**A table of crystals of space group R3m with their minimum direct gap and electronic permittivity**

We consider 8 crystals of space group R3m. Their minimum direct gap and electronic permittivity, given in the table, are results of r2SCAN calculations carried out in the unnamed code.

| crystal | minimum direct gap (eV) | electronic relative permittivity |
|---|---|---|
| ZrSiC2 | 1.300 | 12.36 |
| YSc2GaN4 | 1.849 | 8.84 |
| YSc2AlN4 | 1.750 | 8.57 |
| ZnSe | 1.901 | 6.32 |
| BaTiO3 | 3.243 | 5.25 |
| SnPbO3 | 3.001 | 5.21 |
| VGa3O7 | 3.740 | 3.88 |
| KClO3 | 5.529 | 2.37 |

On the whole, crystals with a larger minimum direct gap have a lower electronic permittivity. Consider, as a counterexample, YSc2GaN4 and YSc2AlN4. The minimum direct gap is 1.849 eV for YSc2GaN4 and 1.750 eV for YSc2AlN4, whereas the electronic permittivity is 8.84 and 8.57, so the electronic permittivity of YSc2GaN4 is higher despite its larger minimum direct gap. Grouping the table, we obtain a mean minimum direct gap of 3.878 eV for the 4 crystals that contain oxygen and of 1.700 eV for all others. Among these crystals, KClO3 has the largest minimum direct gap and ZrSiC2 the smallest.